## Density, volume per atom and formation energy of crystals of space group P4/mmm that contain vanadium

Using MACE with MACE-MPA-0, I obtained density, volume per atom and formation energy for 13 crystals of space group P4/mmm that contain vanadium. These are listed in the table. I did not calculate the mean atomic mass. It is taken from the formula of each crystal.

```
crystal	density (g/cm³)	volume per atom (Å³)	formation energy (eV/atom)	mean atomic mass (u)
V2FeAu	10.38	14.181	0.0267	89
ScV4N5	3.45	15.334	-0.6287	32
V3Cd8Pd	8.37	19.154	0.1920	97
ZrVCN	6.44	10.839	-1.0000	42
HfVCN	9.85	10.771	-0.9428	64
TiVGe2	6.26	16.197	-0.2076	61
V3Zn8Pd	7.57	14.301	-0.0562	65
TiVC2	5.38	9.484	-0.7083	31
Hf2VCo	11.55	16.784	-0.1356	117
NbV	7.55	15.815	0.0482	72
VCu3	8.14	12.314	0.0687	60
VNiPt	11.11	15.181	0.1888	102
TiVSi2	4.29	15.009	-0.2340	39
```

The largest value of density in this set, 11.55 g/cm³, is that of Hf2VCo. The smallest, 3.45 g/cm³, is that of ScV4N5. In most cases I see a higher density go along with a higher mean atomic mass. An exception is NbV: its mean atomic mass (72 u) is higher than that of HfVCN (64 u), yet its density (7.55 g/cm³) is lower than that of HfVCN (9.85 g/cm³). The volume per atom of NbV is 15.815 Å³, that of HfVCN is 10.771 Å³. Because density is mean atomic mass divided by this volume, the roomier packing of NbV makes it the less dense crystal, even though its atoms are heavier. Down the group, the density does not move steadily in either direction: TiVC2 5.38 g/cm³, TiVSi2 4.29 g/cm³, TiVGe2 6.26 g/cm³. Averaged over the 3 crystals that contain titanium, the density is 5.31 g/cm³, against 8.44 g/cm³ for the remaining ones.